# Calculated bulk modulus, volume per atom and Young's modulus, crystals that contain nitrogen

The following table holds bulk modulus, volume per atom and Young's modulus of 11 crystals that contain nitrogen, as computed with PET-OMat-S in UPET 0.3.1.

```
crystal             bulk modulus (GPa)  volume per atom (Å³)  Young's modulus (GPa)
Hf2Ti5N7 (C2/m)                 255.33                10.291                    358
Hf2TiCrN4 (P2/m)                226.31                10.506                    336
Hf3TiNb2N6 (P-3m1)              265.24                11.150                    333
Hf5NbN6 (C2/m)                  260.15                11.579                    328
HfTiNbN3 (I4mm)                 259.50                10.916                    310
Ho3YN4 (Pm-3m)                  157.28                14.550                    294
YSc2Al2N5 (C2/m)                188.06                11.036                    289
ZnAl2SnN4 (Pm)                  156.15                12.232                    223
ScAl3In2N6 (P31m)               149.77                13.021                    190
TiSnP2N6 (Imm2)                 164.90                13.575                    188
Ga2InSbN2 (Imm2)                 76.98                17.763                     98
```

For the bulk modulus, Hf3TiNb2N6 leads the table with 265.24 GPa, and Ga2InSbN2 comes last with 76.98 GPa. We see a general tendency for a higher Young's modulus to go with a higher bulk modulus. Hf2Ti5N7 and Hf3TiNb2N6 do not fit the tendency. With the higher Young's modulus (358 GPa against 333 GPa), Hf2Ti5N7 still has the lower bulk modulus (255.33 GPa against 265.24 GPa). Averaged over the 5 crystals that contain hafnium, the bulk modulus is 253.31 GPa, against 148.86 GPa for the rest.